Below, the band gap, ionisation energy and mean nearest-neighbour distance are listed for 7 films with (11-20) faces that contain arsenic. These values were obtained from calculations with r2SCAN in the unnamed plane-wave code.

```
crystal           crystal structure   film  band gap (eV)  ionisation energy (eV)  mean nearest-neighbour distance (Å)
CdGeAsP(11-20)                  R3m  8.1 Å          0.367                    5.02                               2.4046
CsCd4As3(11-20)                R-3m  4.5 Å          1.405                    3.83                               2.7308
GaInBiAs(11-20)                 R3m  8.8 Å          0.816                    4.63                               2.5642
Al5SbAs3P(11-20)                R3m  8.1 Å          1.255                    5.40                               2.4263
Al3As2P(11-20)                 P3m1  9.9 Å          1.229                    5.71                               2.3875
Ga5As3P2(11-20)                 R3m  5.9 Å          0.585                    5.41                               2.3868
Ga2InAs2P(11-20)               P3m1  4.1 Å          2.004                    5.55                               2.3844
```

Where the ionisation energy is higher, the mean nearest-neighbour distance is mostly smaller. Against this tendency, Al5SbAs3P(11-20) has a higher ionisation energy than CdGeAsP(11-20) (5.40 eV against 5.02 eV) and still a larger mean nearest-neighbour distance (2.4263 Å against 2.4046 Å).